**Crystals that contain tellurium: band gaps**

This table covers 15 crystals that contain tellurium. Listed are band gaps, calculated at the DD-r2SCANH level with VASP 6.6.1. All structures had been relaxed with r2SCAN before these calculations. Mean atomic mass is taken from the formula and is not an output of the calculations.

```
crystal               mean atomic mass (u)  band gap (eV)
TeSeO4 (Ima2)                           45           4.82
Mg2AlCuTe4 (I-42m)                      81           2.73
TeO3 (R-3c)                             44           3.53
AlAgSiTe2Se2 (C2)                       82           2.77
Bi4TeSO4 (Cmmm)                        106           1.00
Rb2Te (antifluorite)                   100           3.65
La4TeSO4 (Cmmm)                         78           3.87
BeTe (zinc blende)                      68           3.03
InCu2BTe4 (I-4)                         95           1.42
ZnTe (zinc blende)                      96           2.50
ZnBeTe2 (P-4m2)                         82           2.79
Bi2TeO6 (Cmce)                          71           3.19
IrSbTe (P2_13)                         147           1.18
MgCdTe2 (R3m)                           98           2.55
AlAgSiTe4 (I-4)                         96           2.08
```

Values of band gap range from 1.00 eV for Bi4TeSO4 to 4.82 eV for TeSeO4. Band gap generally runs against mean atomic mass: crystals whose mean atomic mass is higher mostly have a smaller band gap. Rb2Te and Mg2AlCuTe4 run against this tendency. Rb2Te has the higher mean atomic mass, 100 u against 81 u, yet its band gap is larger: 3.65 eV against 2.73 eV. MgCdTe2 and InCu2BTe4 also break the tendency. MgCdTe2 has the higher mean atomic mass of the two, 98 u against 95 u, but its band gap of 2.55 eV is larger than the 1.42 eV of InCu2BTe4.